Here are 11 films with (001) faces. For each one the table gives the mean nearest-neighbour distance and work function. These are calculated values, from LDA runs in VASP 6.6.1.

| crystal | crystal structure | film | mean nearest-neighbour distance (Å) | work function (eV) |
|---|---|---|---|---|
| Cu3PdAs2(001) | P-4m2 | 17.7 Å | 2.4856 | 5.02 |
| Ag2Pt(001) | – | 12 Å, Pt at the surface | 2.7918 | 6.14 |
| CoNiSi4(001) | C2/m | 12.8 Å | 2.2681 | 5.24 |
| VNi2(001) | Immm | 11.1 Å | 2.4456 | 5.26 |
| Zn2Pb3S5(001) | – | 15 Å, Zn at the surface | 2.5888 | 5.68 |
| CuAg2(001) | – | 12 Å, Cu at the surface | 2.6691 | 4.71 |
| Al5Cu(001) | P2/m | 13.3 Å | 2.6441 | 4.31 |
| TiVSi4(001) | – | 8 Å, V at the surface | 2.4415 | 4.32 |
| Ti2Al3Si(001) | – | 12 Å, Si at the surface | 2.6942 | 4.15 |
| PdSi(001) | Pnma | 9.1 Å | 2.4019 | 4.88 |
| Co2NiSi6(001) | Immm | 5.6 Å | 2.2677 | 5.04 |

Of all the crystals here, Ag2Pt(001) has the largest work function: 6.14 eV. At the other end sits Ti2Al3Si(001), with 4.15 eV. These crystals show no clear relation between work function and mean nearest-neighbour distance.